**Net spin moment per atom and band gap for crystals that contain oxygen**

This table collects 11 crystals that contain oxygen together with their net spin moment per atom and band gap. The values come from calculations with PBEsol, run in CP2K. Keep in mind that the structures were first relaxed with HSE06, and only then were the values calculated with another method.

```
crystal     structure  net moment per atom (μB)  band gap (eV)
SrMnWO6          P312                     0.333          1.859
Lu2NiO4        I4/mmm                     0.000          0.397
Y2NiO4         I4/mmm                     0.000          0.354
La2NiO4        I4/mmm                     0.000          0.299
ScVB2O6           R-3                     0.200          0.208
BaCaAlRuO6      F-43m                     0.267          0.000
Ca2AlRuO6       Fm-3m                     0.214          0.000
Sr2ScRuO6       Fm-3m                     0.232          0.000
Ba2TlRuO6       Fm-3m                     0.000          0.000
Ba2RuBO6        Fm-3m                     0.223          0.000
Ba2ScRuO6       Fm-3m                     0.260          0.000
```

We can split the table into two groups: 3 crystals that contain nickel, with a mean net spin moment per atom of 0.000 μB, and the rest, with a mean of 0.216 μB. In this table, the band gap and the net spin moment per atom are not related in any clear way.

One thing to know about PBEsol: its band gaps are usually too small compared with measurements.